**Table of mean nearest-neighbour distance, density and band gap for crystals of three elements**

For 9 crystals of three elements, the mean nearest-neighbour distance, density and band gap below were calculated with r2SCAN in the unnamed code. The mean atomic mass is not a calculated result but follows from the formula.

```
crystal,structure,mean nearest-neighbour distance (Å),density (g/cm³),band gap (eV),mean atomic mass (u)
ZrSiO4,C2/m,1.7475,4.17,4.9,30.6
Ta2WMo,Heusler,2.7896,15.94,0.0,160.4
NaMgP,P6_3mc,2.6479,1.75,1.3,26.1
InAu6Sb,Pmm2,2.9069,15.49,0.0,177.3
B3Sb2P,P3m1,2.1075,5.34,0.6,51.2
Pb2TeSe,P4/mmm,3.1848,7.98,0.4,155.2
NbV3Si4,Pmmm,2.5196,5.51,0.0,44.8
Al5GaAs6,P3m1,2.4572,3.96,1.7,54.5
ScAgSn,P-62m,2.8446,7.05,0.0,90.5
```

Density and band gap mostly move in opposite directions here. ZrSiO4 runs against this: its density is higher than that of NaMgP (4.17 g/cm³ against 1.75 g/cm³), but its band gap is larger (4.9 eV against 1.3 eV). Likewise, Pb2TeSe has a higher density than NbV3Si4 (7.98 g/cm³ against 5.51 g/cm³), while its band gap is larger: 0.4 eV against 0.0 eV.